### Calculated lattice parameter a, band gap and density of crystals of space group Fm-3m that contain chlorine

The table lists the lattice parameter a, band gap and density of 6 crystals of space group Fm-3m that contain chlorine, all calculated with WC in GPAW.

```
crystal,a (Å),band gap (eV),density (g/cm³)
Cs2NaYCl6,10.6705,5.1,3.2
Cs2NaLaCl6,10.9445,4.9,3.2
K2SnCl6,9.9995,2.4,2.7
K2TiCl6,9.7530,2.0,2.4
Rb2PdCl6,9.8455,1.2,3.4
K2MoCl6,9.7814,0.0,2.7
```

The lattice parameter a tended to follow the band gap. Crystals whose band gap was larger generally showed a larger lattice parameter a. The tendency did not hold for Cs2NaYCl6 and Cs2NaLaCl6. Cs2NaYCl6 had a band gap of 5.1 eV and a lattice parameter a of 10.6705 Å, while Cs2NaLaCl6 had 4.9 eV and 10.9445 Å, so the larger band gap came with the smaller lattice parameter a.